For 6 crystals of space group P-3m1 that contain sulfur, the density, lattice parameter a, density of states near the Fermi level and formation energy were computed with SIESTA using WC. The values are collected in the table below.

```
crystal  density (g/cm³)  a (Å)  DOS within 0.2 eV of the Fermi level (states/eV per atom)  formation energy (eV/atom)
KTiS2              3.132   3.53                                                        0.7                       -1.57
TiAgS2             5.413   3.45                                                        0.6                       -1.06
TiCuS2             4.923   3.42                                                        0.6                       -1.11
LiTiS2             3.188   3.40                                                        0.5                       -1.67
Zn3Te2S            6.451   3.85                                                        0.3                       -0.25
Cd3Te2S            6.998   4.10                                                        0.3                       -0.33
```

A higher density of states near the Fermi level generally goes along with a lower density in this table. The tendency is not without exceptions. Thus TiAgS2 has a higher density of states near the Fermi level than LiTiS2 (0.6 states/eV per atom against 0.5 states/eV per atom), yet its density is higher: 5.413 g/cm³ compared with 3.188 g/cm³.